Calculations with SevenNet-0 in SevenNet 0.13.0 gave the mean nearest-neighbour distance and formation energy of 13 crystals of space group P-6 that contain nitrogen, which are collected in this table. The mean atomic mass in the table was not a result of the calculations but followed from the formula.

\begin{tabular}{lrrr}
\hline
crystal & mean nearest-neighbour distance (Å) & mean atomic mass (u) & formation energy (eV/atom) \\
\hline
Ta2Nb2RuMoN6 & 2.065 & 69.06 & -0.518 \\
NbV2N3 & 1.960 & 39.47 & -0.784 \\
TiTaN2 & 2.066 & 64.21 & -1.216 \\
Si3Ge3N8 & 1.775 & 29.59 & -0.624 \\
Ta5NbN6 & 2.097 & 90.14 & -0.969 \\
TaWN2 & 2.066 & 98.20 & -0.508 \\
TiTa2Nb2MoN6 & 2.072 & 64.63 & -0.860 \\
Ta4NbVN6 & 2.078 & 79.31 & -0.911 \\
Hf3Ta2WN6 & 2.146 & 97.10 & -1.083 \\
TaVN2 & 2.038 & 64.98 & -0.860 \\
ZrTaVN3 & 2.137 & 60.86 & -1.014 \\
Hf3Ge3N8 & 1.917 & 61.82 & -0.771 \\
ZrTa2Nb2MoN6 & 2.090 & 68.24 & -0.856 \\
\hline
\end{tabular}

In most cases, a higher formation energy went with a smaller mean nearest-neighbour distance. The tendency did not hold for TaWN2 and NbV2N3. TaWN2 had a formation energy of -0.508 eV/atom and a mean nearest-neighbour distance of 2.066 Å, while NbV2N3 had -0.784 eV/atom and 1.960 Å, so the higher formation energy came with the larger mean nearest-neighbour distance.